## Computed volume per atom and transverse speed of sound, crystals that contain scandium

The table lists the volume per atom and transverse speed of sound of 20 crystals that contain scandium, calculated with PET-OMat-S in UPET 0.3.1.

```
crystal     structure  volume per atom (Å³)  transverse speed of sound (km/s)
ScTiB4           Immm                  9.27                              7.47
Sc2GaN3          Immm                 11.03                              4.73
ScWC2        P6_3/mmc                 11.19                              4.09
Sc2AlInN4        Fmmm                 11.22                              4.78
ScAlIn2N4        Fmmm                 11.60                              4.09
ScAl2N3         I-4m2                 11.91                              4.86
ScAl3In2N6         Cm                 12.96                              3.93
Sc4GaInN6          Cm                 13.54                              3.66
ScAl2In2N5        R3m                 13.56                              3.59
Y2ScN3           Immm                 13.69                              4.81
Sc2TiRu3        P-3m1                 15.82                              2.85
Sc4AlRu3        Im-3m                 17.13                              3.06
Sc2MnS3          Immm                 17.51                              3.22
ScHf3N           Cmcm                 18.53                              2.47
ScHf2V           Pmm2                 20.63                              1.52
Sc5As4Se         I4/m                 20.65                              3.29
Sc2Ag2Sn       P4/mbm                 21.00                              2.27
Sc2Se3           Immm                 24.76                              2.51
ScBi        rock salt                 27.54                              1.84
Sc2Te2Se        P-6m2                 30.90                              1.92
```

Sorting by transverse speed of sound shows a tendency: a higher transverse speed of sound is usually paired with a smaller volume per atom. The tendency does not hold for Y2ScN3 and ScWC2. Although Y2ScN3 has the higher transverse speed of sound, 4.81 km/s against 4.09 km/s, its volume per atom of 13.69 Å³ is larger than the 11.19 Å³ of ScWC2. Of all entries, ScTiB4 has the highest transverse speed of sound (7.47 km/s). The lowest belongs to ScHf2V (1.52 km/s).